**Comparison of crystals that contain tin by density and mean nearest-neighbour distance**

The density and mean nearest-neighbour distance of 12 crystals that contain tin follow, all computed in SIESTA with PBE.

```
crystal             density (g/cm³)  mean nearest-neighbour distance (Å)
TiSnP2N6 (Imm2)                 3.7                                 1.74
GeSnO3 (Cm)                     5.4                                 1.94
Mg4SiSn3N8 (P3m1)               4.5                                 1.97
WSnC2 (P3m1)                    9.1                                 2.09
Sr2TaSnO6 (P4/mmm)              6.6                                 2.20
KLaSn2O6 (I-42m)                6.1                                 2.20
Cu2ZnSnS4 (Pmn2_1)              4.4                                 2.34
Ni3Sn (P6_3/mmc)                9.3                                 2.57
Cu2AgAuSn2 (I4mm)               9.8                                 2.72
CuAuSn8 (C222)                  7.8                                 2.84
InAuSn (C2/m)                   9.5                                 2.90
GeSnPb6 (P-42m)                 7.3                                 2.92
```

Across the table, mean nearest-neighbour distances and densities mostly rise together. Exceptions exist, among them Cu2ZnSnS4 and WSnC2. The mean nearest-neighbour distance of Cu2ZnSnS4 is larger (2.34 Å versus 2.09 Å), while its density is lower (4.4 g/cm³ versus 9.1 g/cm³). Of all entries, TiSnP2N6 shows the smallest mean nearest-neighbour distance, 1.74 Å, and GeSnPb6 the largest mean nearest-neighbour distance, 2.92 Å.